For 18 crystals of space group P2, the table lists band gaps. These are calculated values, obtained with PBE in SIESTA. The structures had already been relaxed with PBEsol before any of these calculations. Just to be clear, the mean atomic masses are not computed results but are simply derived from the formulae.

| crystal | mean atomic mass (u) | band gap (eV) |
|---|---|---|
| HfSiO4 | 45.10 | 4.8 |
| ZrSiO4 | 30.55 | 4.6 |
| YScTa2O8 | 51.98 | 4.1 |
| LuYTa2O8 | 62.81 | 4.0 |
| LaYTa2O8 | 59.81 | 3.9 |
| ScTa2AlO8 | 46.82 | 3.5 |
| LaYTaNbO8 | 52.47 | 3.5 |
| TiSi3Sn2O12 | 31.20 | 3.5 |
| LaYNb2O8 | 45.13 | 3.3 |
| ScNb2InO8 | 39.47 | 3.2 |
| TiGe3O8 | 32.81 | 2.6 |
| SnSiO4 | 35.13 | 2.1 |
| Ti3GeO8 | 28.69 | 2.1 |
| TiNbMoSi6 | 45.03 | 0.0 |
| TiTaMoSi6 | 54.81 | 0.0 |
| Mg6CoNi2 | 35.79 | 0.0 |
| Zr2TiTaSi8 | 53.00 | 0.0 |
| ZrTaWSi6 | 69.39 | 0.0 |

The band gap does not follow the mean atomic mass in any clear way in this set.